## Shear modulus, mean nearest-neighbour distance and elastic constant C12 of crystals that contain molybdenum

The table below lists the shear modulus, mean nearest-neighbour distance and elastic constant C12 of 7 crystals that contain molybdenum, all calculated with MACE-MPA-0+D3(BJ) in MACE.

| crystal | shear modulus (GPa) | mean nearest-neighbour distance (Å) | C12 (GPa) |
|---|---|---|---|
| WMoTe2S2 (P-6m2) | 30.70 | 2.569 | 26.8 |
| MoTeSe (P-6m2) | 26.37 | 2.630 | 33.8 |
| MoTeSe (R3m) | 26.90 | 2.605 | 33.6 |
| MoSeS (P-3m1) | 37.05 | 2.451 | 52.2 |
| MoSnS4 (P-6m2) | 29.42 | 2.507 | 53.8 |
| W2Mo2SeS7 (P3m1) | 40.99 | 2.419 | 60.7 |
| WMoS4 (P-6m2) | 41.89 | 2.409 | 67.8 |

On the whole, the elastic constant C12 is lower where the mean nearest-neighbour distance is larger. MoTeSe (P-6m2) and WMoTe2S2 go against this trend. MoTeSe (P-6m2) has the larger mean nearest-neighbour distance of the two (2.630 Å against 2.569 Å), yet its elastic constant C12, 33.8 GPa, is higher than that of WMoTe2S2, 26.8 GPa.